### Point defects in crystals that contain oxygen: defect formation energy and maximum shift of a host atom

For 11 point defects in crystals that contain oxygen, the table gives the defect formation energy and maximum shift of a host atom obtained from SevenNet-0 calculations in SevenNet.

| crystal | crystal structure | defect | defect formation energy (eV) | max. shift of a host atom (Å) |
|---|---|---|---|---|
| ZnAl4CdO8 | F-43m | H interstitial, cell of 29 atoms | 1.850 | 0.65 |
| Hf2CO | R-3m | O interstitial, cell of 29 atoms | -3.832 | 0.44 |
| ScZn3GaO6 | R3m | O vacancy (site 3 of 6), cell of 32 atoms | 4.637 | 0.32 |
| ScZnAlO4 | R3m | O vacancy (next to 1 Al and 3 Zn), −3% biaxial strain in the (0001) plane, cell of 27 atoms | 4.120 | 0.32 |
| Y2BiO2 | I4/mmm | Y vacancy, cell of 24 atoms | 5.559 | 0.28 |
| YScSi2O7 | C2 | O vacancy (site 2 of 4), cell of 32 atoms | 6.568 | 0.27 |
| MgTi2O5 | Cmcm | O vacancy (next to 2 Mg and 2 Ti), cell of 47 atoms | 4.870 | 0.27 |
| Zn3CdO4 | P3m1 | Zn-on-Cd antisite (site 2 of 2), cell of 48 atoms | -1.161 | 0.22 |
| ZrHfO4 | P-4m2 | O vacancy (site 2 of 2), −0.75% biaxial strain in the (001) plane, cell of 23 atoms | 6.233 | 0.16 |
| AlGa2InO6 | R3 | In-on-Ga antisite (site 2 of 2), cell of 40 atoms | 1.220 | 0.14 |
| ScAl2GaO6 | R3 | Al-on-Ga antisite, cell of 40 atoms | -2.777 | 0.07 |

The maximum shift of a host atom ranges from 0.07 Å for the Al-on-Ga antisite in ScAl2GaO6 to 0.65 Å for the H interstitial in ZnAl4CdO8. In this table, the defect formation energy and the maximum shift of a host atom show no clear relation. Of the entries, 3 contain gallium, and their mean maximum shift of a host atom is 0.18 Å, compared with 0.33 Å for the remaining crystals. Defect energies here refer to neutral defects, with atoms exchanged with the pure elements.